Below are 8 sheets that contain tellurium. For each, the band gap, mean nearest-neighbour distance and maximum atomic spin moment were calculated with LDA, using CP2K 2026.2.

\begin{tabular}{lrrrr}
\hline
crystal & form & band gap (eV) & mean nearest-neighbour distance (Å) & max. spin moment of an atom (μB) \\
\hline
ZrMnPTe2 & single layer & 0.000 & 2.530 & 2.070 \\
MnFeTe2 & 2 layers & 0.000 & 2.541 & 2.445 \\
CrGeTe3 & 2 layers & 0.325 & 2.565 & 3.420 \\
CrTe2 & single layer & 0.000 & 2.653 & 2.949 \\
VTe2 & parallel, Te over Te & 0.000 & 2.671 & 1.110 \\
CrSnTe3 & single layer & 0.256 & 2.719 & 3.436 \\
MnBi2Te2Se2 & 2 layers & 0.492 & 2.835 & 4.531 \\
MnBi2Te4 & 2 layers & 0.441 & 2.948 & 4.566 \\
\hline
\end{tabular}

Crystals with a larger maximum atomic spin moment tend to have a larger band gap as well. The rule is not strict. Not every pair follows this. CrSnTe3 has a maximum atomic spin moment of 3.436 μB, and CrGeTe3 one of 3.420 μB. The band gap of CrSnTe3 is smaller, however, at 0.256 eV compared with 0.325 eV.